Computed volume per atom, lattice parameter b and band gap across crystals of space group Fddd that contain oxygen

For each of 8 crystals of space group Fddd that contain oxygen, the volume per atom, lattice parameter b and band gap were calculated with PBEsol, using VASP, and are entered in the table.

| crystal | volume per atom (Å³) | b (Å) | band gap (eV) |
|---|---|---|---|
| SnO2 | 22.89 | 11.3247 | 2.0 |
| CO2 | 8.13 | 8.1089 | 5.4 |
| Na2SeO4 | 14.02 | 10.1651 | 3.4 |
| SiO2 | 13.86 | 9.4836 | 5.6 |
| Ag2SO4 | 13.47 | 11.3190 | 1.1 |
| GeO2 | 16.55 | 10.1648 | 3.3 |
| MgMn2O4 | 10.73 | 8.0990 | 0.9 |
| Li2SO4 | 10.00 | 9.2314 | 6.1 |

In crystals whose lattice parameter b is larger, the volume per atom is mostly larger. Ag2SO4 goes against this: its lattice parameter b is larger than that of GeO2 (11.3190 Å against 10.1648 Å), yet its volume per atom of 13.47 Å³ is smaller than the 16.55 Å³ of GeO2. Range of lattice parameter b: from 8.0990 Å for MgMn2O4 up to 11.3247 Å for SnO2.

PBEsol tends to give band gaps below the measured values.